## Computed electron affinity, minimum direct gap and surface energy for films that contain aluminium

This entry records the electron affinity, minimum direct gap and surface energy of 13 films that contain aluminium. The values came from PBEsol calculations run in GPAW.

| crystal | crystal structure | film | electron affinity (eV) | minimum direct gap (eV) | surface energy (J/m²) |
|---|---|---|---|---|---|
| AlN(110) | zinc blende | 13.9 Å | 3.098 | 2.67 | 2.5 |
| ScAlInN3(11-20) | P3m1 | 6.2 Å | 4.143 | 0.33 | 2.1 |
| Al4N3F3(100) | C2 | 16.2 Å | 3.134 | 1.75 | 1.9 |
| AlBAsN(010) | Cm | 6.6 Å | 4.075 | 1.14 | 1.0 |
| Al3As2P(010) | Cc | 6.0 Å | 5.189 | 0.18 | 0.9 |
| Al6SbAs5(10-10) | P31m | 6.1 Å | 4.548 | 1.05 | 0.7 |
| Al3SbAs2(11-20) | P3m1 | 10.3 Å | 4.575 | 0.74 | 0.7 |
| AlInSbP(11-20) | R3m | 10.7 Å | 4.319 | 0.85 | 0.6 |
| AlGa2Sb2As(010) | Imm2 | 4.2 Å | 3.897 | 1.07 | 0.5 |
| AlGaInSb3(010) | Cm | 13.3 Å | 4.026 | 0.81 | 0.5 |
| AlInO3(100) | C2/m | 6.3 Å | 4.204 | 2.67 | 0.5 |
| Al2BiAs(11-20) | P3m1 | 4.2 Å | 3.691 | 1.58 | 0.4 |
| AlGaSe3(010) | Cm | 3.8 Å | 4.261 | 0.93 | 0.3 |

The minimum direct gap of ScAlInN3(11-20) (0.33 eV) differed clearly from that of AlInO3(100) (2.67 eV), even though their electron affinity was nearly equal (4.143 eV and 4.204 eV). Crystals with a larger electron affinity mostly had a smaller minimum direct gap. Al6SbAs5(10-10) and ScAlInN3(11-20) were one exception. Although Al6SbAs5(10-10) had the larger electron affinity (4.548 eV, against 4.143 eV for ScAlInN3(11-20)), its minimum direct gap of 1.05 eV was larger than the 0.33 eV of ScAlInN3(11-20).